## Crystals of two elements: net spin moments per atom

The table lists net spin moments per atom for 6 crystals of two elements, calculated with LDA in FLEUR. Relaxation of the structures had been done earlier, with PBEsol. The mean atomic mass follows directly from each formula and is not an output of the calculations.

| crystal | structure | mean atomic mass (u) | net moment per atom (μB) |
|---|---|---|---|
| CrPt3 | Cu3Au type | 159.31 | 0.65 |
| CrSb2 | Pnn2 | 98.51 | 0.00 |
| CoMo15 | Pm-3m | 93.64 | 0.09 |
| ZrMn2 | P6_3/mmc | 67.03 | 0.00 |
| Fe3Co | Pmma | 56.62 | 2.18 |
| Co2Si | Pnma | 48.65 | 0.00 |

A plot of mean atomic mass against net spin moment per atom for these crystals would show scatter rather than a trend.